The following table gives calculated mean nearest-neighbour distance and formation energy for 7 crystals that contain nickel. The calculations used PBEsol and were carried out in Quantum ESPRESSO. The mean atomic mass follows from the formula, so it does not depend on the method used.

```
crystal             mean nearest-neighbour distance (Å)  mean atomic mass (u)  formation energy (eV/atom)
Fe3Ni (Cu3Au type)                                 2.49                    57                        0.06
Mn3FeNi12 (Im-3m)                                  2.47                    58                       -0.09
NbV5Ni2 (P-4m2)                                    2.39                    58                       -0.12
Ni2AuSn (Heusler)                                  2.64                   108                       -0.14
FeNiB2 (Pmc2_1)                                    1.95                    34                       -0.40
NiPdP (P-62m)                                      2.32                    65                       -0.53
CoNiSi4 (R-3m)                                     2.28                    38                       -0.54
```

The largest mean nearest-neighbour distance in the table belongs to Ni2AuSn, and the smallest mean nearest-neighbour distance belongs to FeNiB2. Sorting by mean nearest-neighbour distance and by formation energy gives broadly similar orders, since crystals with a larger mean nearest-neighbour distance tend to have a higher formation energy. When Ni2AuSn and Mn3FeNi12 are compared, the tendency is reversed: Ni2AuSn has the larger mean nearest-neighbour distance, 2.64 Å against 2.47 Å, yet its formation energy is lower, -0.14 eV/atom against -0.09 eV/atom.